# Results for films that contain tungsten: work function and mean nearest-neighbour distance

Calculations with PBE, performed in VASP 6.6.1, provide the work function and mean nearest-neighbour distance of the 8 films that contain tungsten tabulated below.

| crystal | crystal structure | film | work function (eV) | mean nearest-neighbour distance (Å) |
|---|---|---|---|---|
| IrW(001) | Pmma | 14.6 Å | 5.088 | 2.72 |
| WMoSi4(110) | C2/m | 6.0 Å | 4.933 | 2.54 |
| WMo2(001) | Fmmm | 20.2 Å | 4.494 | 2.71 |
| WMoN2(100) | Imm2 | 7.2 Å | 4.437 | 2.13 |
| W2Mo(001) | – | 14 Å, W at the surface | 4.162 | 2.68 |
| Cs2WCl6(111) | Fm-3m | 6.1 Å | 3.791 | 2.67 |
| ZrWC(11-20) | P3m1 | 7.9 Å | 3.315 | 2.12 |
| HfWO4(001) | P2_1 | 10.4 Å | 2.749 | 2.02 |

In general, the mean nearest-neighbour distance is larger where the work function is larger. A counterexample is provided by WMoSi4(110) and W2Mo(001). The former has the larger work function, 4.933 eV as opposed to 4.162 eV, but the smaller mean nearest-neighbour distance, 2.54 Å as opposed to 2.68 Å.